## Fermi velocity and Young's modulus computed for a set of crystals that contain selenium

For 8 crystals that contain selenium, the Fermi velocity and Young's modulus were calculated with LDA in SIESTA 5.4.2 and are given in the table.

| crystal | structure | mean Fermi velocity (×10⁵ m/s) | Young's modulus (GPa) |
|---|---|---|---|
| Ni2TeSe | P4mm | 3.7 | 88 |
| TiTeSe | P3m1 | 3.7 | 73 |
| WSeS | P3m1 | 4.0 | 90 |
| ZrTeSe | P3m1 | 4.2 | 63 |
| HfTeSe | P3m1 | 4.4 | 66 |
| HgCdSe2 | P4/mmm | 5.8 | 86 |
| SnTeSe | P3m1 | 7.6 | 37 |
| InSe | rock salt | 8.7 | 52 |

The series TiTeSe 3.7 ×10⁵ m/s, ZrTeSe 4.2 ×10⁵ m/s, HfTeSe 4.4 ×10⁵ m/s shows a Fermi velocity that rises with every step down the group. Most crystals with a higher Fermi velocity show a lower Young's modulus. An exception appears when HgCdSe2 is compared with ZrTeSe. With a Fermi velocity of 5.8 ×10⁵ m/s against 4.2 ×10⁵ m/s, HgCdSe2 has the higher Fermi velocity, while its Young's modulus (86 GPa) is higher than that of ZrTeSe (63 GPa).